Calculated density and mean nearest-neighbour distance of 16 crystals that contain sulfur are given below. Method: PET-MAD-S 1.6. Program: UPET 0.3.1. Unlike the other values, the mean atomic mass is not computed. It is derived from the formula.

| crystal | structure | density (g/cm³) | mean nearest-neighbour distance (Å) | mean atomic mass (u) |
|---|---|---|---|---|
| CdSO4 | I-4 | 3.364 | 1.60 | 35 |
| TiS2 | P4_2/nmc | 3.297 | 2.37 | 37 |
| MgCdS2 | R-3m | 4.396 | 2.64 | 50 |
| CsRbSCl6 | P4_2/mmc | 2.963 | 2.61 | 51 |
| Sc2GeSnSb2S8 | C222 | 4.097 | 2.61 | 56 |
| Zn2SeS | P6_3mc | 4.746 | 2.37 | 60 |
| Ge3Se2S | Immm | 5.228 | 2.76 | 68 |
| Ga2In2SeS3 | Pm | 4.729 | 2.45 | 68 |
| BeHgS2 | P-4m2 | 5.825 | 2.25 | 68 |
| GaSbTeS2 | Imm2 | 4.083 | 2.44 | 77 |
| Zn3Hg2SeS4 | I-4m2 | 5.907 | 2.43 | 80 |
| Zn4Cd8Te4SeS7 | P1 | 5.149 | 2.51 | 82 |
| AgBiS2 | R-3m | 7.098 | 2.80 | 95 |
| Cd4Te2SeS | P2/m | 6.837 | 2.87 | 102 |
| HgPbSeS | P3m1 | 6.572 | 2.69 | 130 |
| Pb6Te3Se2S | Cm | 7.899 | 3.11 | 151 |

The highest density belongs to Pb6Te3Se2S, at 7.899 g/cm³. The lowest belongs to CsRbSCl6, at 2.963 g/cm³. The table shows a tendency toward a higher mean atomic mass in crystals with a higher density. Zn2SeS and GaSbTeS2 depart from this. The density of Zn2SeS is higher (4.746 g/cm³ against 4.083 g/cm³), but its mean atomic mass is lower (60 u against 77 u). Larger volume per atom makes GaSbTeS2 less dense than Zn2SeS: 31.17 Å³ against 21.15 Å³. This outweighs the heavier atoms of GaSbTeS2, since density is mean atomic mass over volume per atom. The same departure occurs for CdSO4 relative to CsRbSCl6: with density at 3.364 g/cm³ against 2.963 g/cm³, the mean atomic mass of CdSO4 is lower, at 35 u against 51 u. CsRbSCl6 has heavier atoms than CdSO4 yet the lower density. With density equal to mean atomic mass over volume per atom, the explanation is the space each atom of CsRbSCl6 occupies, 28.84 Å³ against 17.15 Å³. Some of these crystals exist only on paper. The calculations do not show whether each can be made.